# Calculated density, formation energy and mean nearest-neighbour distance for crystals of two elements

For 12 crystals of two elements, we calculated the density, formation energy and mean nearest-neighbour distance with LDA in VASP, and the results are gathered in the table below. The mean atomic mass follows from the formula and does not depend on the calculations.

```
crystal  structure  density (g/cm³)  mean atomic mass (u)  formation energy (eV/atom)  mean nearest-neighbour distance (Å)
HfSe2       P2_1/c              8.6                 112.1                       -1.24                                 2.62
RuSe2         Pa-3              8.4                  86.3                       -0.51                                 2.45
NiSi2     fluorite              5.0                  38.3                       -0.46                                 2.32
TaSe2         Pa-3              9.1                 113.0                       -0.37                                 2.58
Ta3Be2      P4/mbm             13.8                 112.2                       -0.15                                 2.34
Ta3W5         Pmmm             18.9                 182.8                       -0.09                                 2.74
PdPt          Imma             17.3                 150.8                       -0.03                                 2.74
NiIr2         Immm             19.2                 147.7                       -0.02                                 2.59
MgTl3     P6_3/mmc             10.4                 159.4                       -0.01                                 3.27
Si5Sn         C2/m              3.3                  43.2                        0.09                                 2.37
Mn3Co         Cmmm              9.1                  55.9                        0.14                                 2.35
Si7Sn           R3              3.4                  39.4                        0.16                                 2.37
```

Among these crystals, MgTl3 has the largest mean nearest-neighbour distance, at 3.27 Å, and NiSi2 the smallest mean nearest-neighbour distance, at 2.32 Å. There is a general tendency for the mean atomic mass to be higher in crystals whose mean nearest-neighbour distance is larger. An exception appears with Si5Sn and Ta3Be2. The mean atomic mass of Si5Sn is lower (43.2 u, against 112.2 u for Ta3Be2), even though Si5Sn has the larger mean nearest-neighbour distance (2.37 Å, against 2.34 Å). Although Ta3Be2 and Si7Sn share nearly the same mean nearest-neighbour distance, 2.34 Å and 2.37 Å, they differ clearly in mean atomic mass, which is 112.2 u for Ta3Be2 and 39.4 u for Si7Sn.